Calculations with revPBE, run in FLEUR MaX-R8.1, gave the Fermi velocity and density of states near the Fermi level of 12 crystals with the fluorite structure, which are listed in the table. The crystal structures had been relaxed beforehand with PBE. The column for mean atomic mass was filled in from the formulas, not from the calculations.

```
crystal  mean Fermi velocity (×10⁵ m/s)  DOS within 0.2 eV of the Fermi level (states/eV per atom)  mean atomic mass (u)
RhMo2                               3.6                                                       1.18                  98.3
TiSi2                               3.6                                                       1.10                  34.7
IrO2                                4.7                                                       0.46                  74.7
RuMo2                               4.1                                                       1.15                  97.7
CoSi2                               7.4                                                       0.35                  38.4
CoMo2                               3.3                                                       1.34                  83.6
NiSi2                               6.8                                                       0.30                  38.3
RuSi2                               5.5                                                       0.77                  52.4
LuH2                                7.2                                                       0.19                  59.0
NiPt2                               2.2                                                       1.23                 149.6
AlMo2                               3.3                                                       1.29                  73.0
MnSi2                               4.8                                                       0.66                  37.0
```

The density of states near the Fermi level and the Fermi velocity mostly ran in opposite directions: crystals with a higher density of states near the Fermi level generally showed a lower Fermi velocity. Against this tendency, RuSi2 had a higher density of states near the Fermi level than IrO2 (0.77 states/eV per atom against 0.46 states/eV per atom) but a Fermi velocity that was higher (5.5 ×10⁵ m/s against 4.7 ×10⁵ m/s).